### Computed distance to the site's neighbours and maximum gap near the Fermi level: tantalum-doped crystals

For this exercise we took 15 tantalum-doped crystals and calculated their distance to the site's neighbours and maximum gap near the Fermi level with r2SCAN+rVV10, using the unnamed plane-wave code. The results are in the table.

<table>
<tr><th>crystal</th><th>crystal structure</th><th>defect</th><th>mean distance to neighbours (Å)</th><th>max. gap near the Fermi level (eV)</th></tr>
<tr><td>SrTiO3</td><td>I4/mcm</td><td>Ta-doped, cell of 40 atoms</td><td>2.63</td><td>2.668</td></tr>
<tr><td>InSe</td><td>P6_3/mmc</td><td>Ta-doped, cell of 32 atoms</td><td>2.58</td><td>0.272</td></tr>
<tr><td>W2TeSe3</td><td>Imm2</td><td>Ta-doped, cell of 24 atoms</td><td>2.57</td><td>0.903</td></tr>
<tr><td>VFeBi</td><td>half-Heusler</td><td>Ta-doped, cell of 24 atoms</td><td>2.57</td><td>0.585</td></tr>
<tr><td>TiSnSe2S2</td><td>P3m1</td><td>Ta-doped, cell of 24 atoms</td><td>2.54</td><td>0.323</td></tr>
<tr><td>Ag2WSe4</td><td>–</td><td>Ta-doped, sheet, cell of 28 atoms</td><td>2.43</td><td>1.207</td></tr>
<tr><td>BaHfN2</td><td>P4/nmm</td><td>Ta-doped, cell of 32 atoms</td><td>2.06</td><td>1.249</td></tr>
<tr><td>Si3PbC4</td><td>P3m1</td><td>Ta-doped, cell of 32 atoms</td><td>2.05</td><td>1.049</td></tr>
<tr><td>InGaZnO4</td><td>R3m</td><td>Ta-doped, cell of 28 atoms</td><td>2.03</td><td>1.671</td></tr>
<tr><td>BiFeO3</td><td>R3c</td><td>Ta-doped, cell of 40 atoms</td><td>2.03</td><td>1.496</td></tr>
<tr><td>ZnSnO3</td><td>R-3</td><td>Ta-doped, cell of 40 atoms</td><td>2.01</td><td>2.262</td></tr>
<tr><td>NbVO5</td><td>Cm</td><td>Ta-doped, cell of 28 atoms</td><td>1.99</td><td>2.042</td></tr>
<tr><td>CaMo2PbO8</td><td>I-4</td><td>Ta-doped, cell of 24 atoms</td><td>1.87</td><td>2.164</td></tr>
<tr><td>YVO4</td><td>I4_1/a</td><td>Ta-doped, cell of 24 atoms</td><td>1.86</td><td>3.222</td></tr>
<tr><td>Sr3V2O8</td><td>R-3m</td><td>Ta-doped, cell of 26 atoms</td><td>1.83</td><td>4.127</td></tr>
</table>

The distance to the site's neighbours and the maximum gap near the Fermi level tended to move in opposite directions. Crystals whose distance to the site's neighbours was larger mostly had a maximum gap near the Fermi level that was smaller. The trend breaks for Ta-doped SrTiO3 and Ta-doped Si3PbC4. Although the distance to the site's neighbours of Ta-doped SrTiO3 is larger (2.63 Å, compared with 2.05 Å for Ta-doped Si3PbC4), the maximum gap near the Fermi level of Ta-doped SrTiO3 is larger (2.668 eV, compared with 1.049 eV). We split the table into two groups. The 4 crystals that contain selenium had a mean distance to the site's neighbours of 2.53 Å, and the rest had a mean of 2.08 Å. Of all the crystals, Ta-doped SrTiO3 had the largest distance to the site's neighbours (2.63 Å), while Ta-doped Sr3V2O8 had the smallest (1.83 Å).